Calculated mean nearest-neighbour distance and surface energy for films with (110) faces that contain arsenic

What follows is a table of 15 films with (110) faces that contain arsenic. The mean nearest-neighbour distance and surface energy in it were calculated at the PET-OMAD-S level with UPET 0.3.1.

| crystal | crystal structure | film | mean nearest-neighbour distance (Å) | surface energy (J/m²) |
|---|---|---|---|---|
| Sc2Ta2GaAs(110) | F222 | 6.8 Å | 2.6857 | 1.9 |
| In2SbAs(110) | I-42d | 6.7 Å | 2.6771 | 0.5 |
| InAs(110) | zinc blende | 10.9 Å | 2.6229 | 0.5 |
| AlGeAsSe(110) | P4/mmm | 10.9 Å | 2.5762 | 0.3 |
| In2AsP(110) | I-42d | 6.3 Å | 2.5567 | 0.6 |
| WAs(110) | I4_1md | 4.7 Å | 2.5558 | 1.2 |
| Mo5As4(110) | I4/m | 20.3 Å | 2.5091 | 1.1 |
| LaIr2As2(110) | P4/nmm | 4.3 Å | 2.5037 | 1.0 |
| LiAsSe2(110) | C2/m | 10.8 Å | 2.4558 | 0.2 |
| AlAs(110) | zinc blende | 16.1 Å | 2.4459 | 0.8 |
| GaAs(110) | zinc blende | 8.0 Å | 2.4382 | 0.6 |
| AlGa2As3(110) | Cmc2_1 | 11.8 Å | 2.4263 | 0.6 |
| CdSiAs2(110) | I-42d | 8.5 Å | 2.4083 | 0.6 |
| MgSiAs2(110) | I-42d | 8.4 Å | 2.3903 | 0.7 |
| BAs(110) | zinc blende | 15.2 Å | 2.0477 | 1.6 |

There is no clear trend linking mean nearest-neighbour distance and surface energy among the entries here. Compare AlGeAsSe(110) and WAs(110). Their mean nearest-neighbour distance is almost equal, 2.5762 Å and 2.5558 Å, while the surface energy is 0.3 J/m² for AlGeAsSe(110) and 1.2 J/m² for WAs(110). Of all the entries, BAs(110) has the smallest mean nearest-neighbour distance (2.0477 Å), while Sc2Ta2GaAs(110) has the largest (2.6857 Å).